The table lists 13 point defects in crystals that contain scandium with their maximum gap near the Fermi level, change in volume per atom and distance to the site's neighbours. All values were calculated with PBEsol in Quantum ESPRESSO.

```
crystal     crystal structure                                                               defect  max. gap near the Fermi level (eV)  change in volume (%)  mean distance to neighbours (Å)
ScInN2                   P2/m                                                               25% Si                                 1.0                 -2.75                             2.16
Sc4Ga2InN7               I4mm                                                              14.3% O                                 0.6                  1.03                             2.31
YSc2InN4                 Pmm2                       12.5% C, +2% biaxial strain in the (001) plane                                 0.2                  0.57                             2.35
Y3Sc2InN6                P3m1                                           Hf-doped, cell of 36 atoms                                 0.3                  0.01                             2.24
Sc3InN4                I4/mmm                                           Zr-doped, cell of 32 atoms                                 0.5                  0.37                             2.22
Sc4InN5                  R-3m                                                                20% O                                 0.7                 -0.63                             2.27
YSc2AlN4                   Cm                                            O-doped, cell of 32 atoms                                 0.4                 -0.74                             2.29
Sc2Ge2O7                 C2/m                                           Se-doped, cell of 33 atoms                                 3.0                  1.72                             2.24
ScTlS2               P6_3/mmc                                           As-doped, cell of 32 atoms                                 0.7                  0.35                             2.72
ScAl7N8                    Cm                                                             14.3% Hg                                 1.9                  6.31                             2.23
Sc3AlIn2N6                 Cm                                                              8.33% O                                 1.3                 -0.09                             2.30
YSc2In2N5                 R3m                                                             16.7% Ti                                 1.1                 -0.89                             2.16
ScInCu2O4                C2/m  F-doped, −0.75% biaxial strain in the (001) plane, cell of 32 atoms                                 0.7                  1.36                             1.93
```

The change in volume per atom spans a range from -2.75 % for ScInN2 with 25% Si to 6.31 % for ScAl7N8 with 14.3% Hg. Here the change in volume per atom does not follow the maximum gap near the Fermi level in any clear way.